The table below lists the effective electron mass and effective hole mass of 11 crystals of three elements, all calculated with PBE in VASP.

| crystal | electron mass (mₑ) | hole mass (mₑ) |
|---|---|---|
| LiAgF2 (R-3m) | 1.1 | 1.11 |
| Al6AsP5 (Pmm2) | 0.3 | 0.43 |
| ZrGeO4 (P2_12_12) | 0.5 | 1.73 |
| Ga2In3P5 (Imm2) | 0.1 | 0.15 |
| SiCO4 (P2_1) | 1.1 | 2.67 |
| HfSiO4 (C2) | 0.7 | 1.59 |
| ZnSiAs2 (I-42d) | 0.1 | 0.13 |
| SiGeC6 (P-4m2) | 0.5 | 0.42 |
| NbAlO4 (Cmmm) | 0.9 | 1.71 |
| Ca3Sc2N4 (C2/c) | 1.2 | 1.57 |
| Mg3Cd5Te8 (Cm) | 0.1 | 0.26 |

Crystals with a larger effective electron mass tend to have a larger effective hole mass as well, though not necessarily without exceptions. The trend does not hold for LiAgF2 and ZrGeO4. Although the effective electron mass of LiAgF2 is larger (1.1 mₑ versus 0.5 mₑ), its effective hole mass (1.11 mₑ) is smaller than that of ZrGeO4 (1.73 mₑ).